# Calculated mean nearest-neighbour distance, work function and density of states near the Fermi level of films that contain silicon

The table below gives calculated mean nearest-neighbour distance, work function and density of states near the Fermi level for 10 films that contain silicon, obtained with PBEsol as implemented in Quantum ESPRESSO.

| crystal | crystal structure | film | mean nearest-neighbour distance (Å) | work function (eV) | DOS within 0.2 eV of the Fermi level (states/eV per atom) |
|---|---|---|---|---|---|
| HfTaSi(010) | Ima2 | 9.5 Å | 2.6098 | 3.52 | 0.86 |
| TiSi(001) | – | 10 Å, Si at the surface | 2.4495 | 4.14 | 0.85 |
| TiVSi4(110) | F222 | 6.1 Å | 2.4355 | 4.26 | 0.82 |
| WMoSi4(100) | C2/m | 3.9 Å | 2.4903 | 4.46 | 1.13 |
| NiSi(001) | P2_13 | 6.7 Å | 2.2986 | 4.68 | 0.37 |
| TiPdSi2(010) | Pmc2_1 | 9.5 Å | 2.4143 | 4.71 | 0.56 |
| SiC(010) | Cm | 7.2 Å | 1.7170 | 4.78 | 0.23 |
| Co2NiSi6(11-20) | P-3m1 | 3.8 Å | 2.2713 | 4.78 | 0.50 |
| Pd2Si(10-10) | P-62m | 16.8 Å | 2.4271 | 4.80 | 0.23 |
| NbIrSi(100) | Pnma | 9.6 Å | 2.4664 | 4.87 | 0.50 |

In most cases, the entries with a higher density of states near the Fermi level are those with a smaller work function. The trend does not hold for NbIrSi(100) and SiC(010). Although NbIrSi(100) has the higher density of states near the Fermi level of the two (0.50 states/eV per atom versus 0.23 states/eV per atom), its work function of 4.87 eV is larger than that of SiC(010) (4.78 eV). WMoSi4(100) is a further exception: its density of states near the Fermi level of 1.13 states/eV per atom is higher than the 0.85 states/eV per atom of TiSi(001), yet its work function of 4.46 eV is larger than that of TiSi(001) (4.14 eV). The values of work function span from 3.52 eV (HfTaSi(010)) up to 4.87 eV (NbIrSi(100)).